# Crystals that contain nitrogen: Young's modulus and volume per atom

Below are the Young's modulus and volume per atom of 6 crystals that contain nitrogen, all calculated in VASP at the PBEsol level.

| crystal | Young's modulus (GPa) | volume per atom (Å³) |
|---|---|---|
| Ta3C2N (R32) | 486.2 | 11.08 |
| Ta2MoN3 (P-6) | 365.6 | 11.05 |
| ScGaN2 (P4/mmm) | 346.1 | 10.47 |
| TaMoN (R3m) | 227.4 | 12.48 |
| SnNF (half-Heusler) | 203.6 | 11.91 |
| AlInSbN (Pmm2) | 71.2 | 20.43 |

AlInSbN has the largest volume per atom in the table, 20.43 Å³, and ScGaN2 the smallest, 10.47 Å³. In most pairs of crystals, the one with the larger volume per atom has the lower Young's modulus. The trend fails for Ta3C2N against ScGaN2. With the larger volume per atom (11.08 Å³ against 10.47 Å³), Ta3C2N has the higher Young's modulus (486.2 GPa against 346.1 GPa).